**Calculated density of states near the Fermi level and maximum atomic spin moment of point defects in crystals that contain gallium**

The table below lists 9 point defects in crystals that contain gallium with their density of states near the Fermi level and maximum atomic spin moment, all calculated with PBEsol in the unnamed plane-wave code.

\begin{tabular}{lrrrr}
\hline
crystal & crystal structure & defect & DOS within 0.4 eV of the Fermi level (states/eV per atom) & max. spin moment of an atom (μB) \\
\hline
AlGaFe3 & R-3m & 25\% Cd & 0.83 & 1.99 \\
Mn2GaCo4Si & R-3m & Mn-on-Si antisite, cell of 32 atoms & 0.50 & 2.71 \\
Ga3Co2Ir & P4/mmm & Ir vacancy, cell of 23 atoms & 0.50 & 0.40 \\
GaFe3 & P6\_3/mmc & middle pair of Ni dopants, cell of 24 atoms & 0.81 & 2.29 \\
MnGaCo2 & Heusler & Sn-doped, cell of 32 atoms & 0.67 & 2.74 \\
GaFeCo2 & Heusler & Ni-doped, cell of 32 atoms & 0.58 & 2.79 \\
Ga2FeTe4 & P-42m & Fe interstitial, cell of 29 atoms & 0.52 & 2.97 \\
GaFe6Bi & P-6m2 & Ni-doped, cell of 24 atoms & 0.82 & 2.28 \\
GaFe3Ge2 & P6/mmm & Ge vacancy, cell of 35 atoms & 0.60 & 1.75 \\
\hline
\end{tabular}

The Fe interstitial in Ga2FeTe4 has the largest maximum atomic spin moment in the table at 2.97 μB, and the Ir vacancy in Ga3Co2Ir the smallest maximum atomic spin moment at 0.40 μB. The maximum atomic spin moment does not follow the density of states near the Fermi level in any clear way across these crystals.